## Results for crystals that contain aluminium: longitudinal speed of sound and Young's modulus

The longitudinal speed of sound and Young's modulus of 12 crystals that contain aluminium were computed with PET-OMAD-S. UPET 0.3.1 was used for all runs, and the table shows the results.

| crystal | longitudinal speed of sound (km/s) | Young's modulus (GPa) |
|---|---|---|
| AlWB (Cmcm) | 6.3 | 364.66 |
| ScAl6GaN8 (P1) | 9.3 | 244.93 |
| Al3Rh (Cu3Au type) | 6.2 | 134.67 |
| HfAlCu2 (Heusler) | 4.5 | 115.32 |
| AlGaIn4P6 (Cm) | 5.2 | 87.66 |
| Al5Cu6 (C2/c) | 5.2 | 84.73 |
| Sc2AlIn5 (I4/mmm) | 4.1 | 79.39 |
| Al2Cu5Ag (R-3m) | 4.6 | 78.52 |
| AlIn4As4P (Cm) | 4.3 | 70.15 |
| AlInSbP (Pmm2) | 4.5 | 67.10 |
| AlInSbP (Cm) | 4.4 | 64.15 |
| CaAl2GaAs (P3m1) | 4.8 | 62.87 |

The longitudinal speed of sound and the Young's modulus tend to rise together. A higher longitudinal speed of sound usually comes with a higher Young's modulus. An exception to the trend: CaAl2GaAs has a higher longitudinal speed of sound than Sc2AlIn5 (4.8 km/s against 4.1 km/s), but a lower Young's modulus (62.87 GPa against 79.39 GPa). AlWB has the highest Young's modulus in the table, 364.66 GPa. CaAl2GaAs has the lowest, 62.87 GPa. With almost equal longitudinal speeds of sound (6.3 km/s and 6.2 km/s), AlWB and Al3Rh still differ clearly in Young's modulus: 364.66 GPa against 134.67 GPa. Of the crystals in the table, 5 contain indium. They average 73.69 GPa in Young's modulus. The remaining crystals average 155.10 GPa.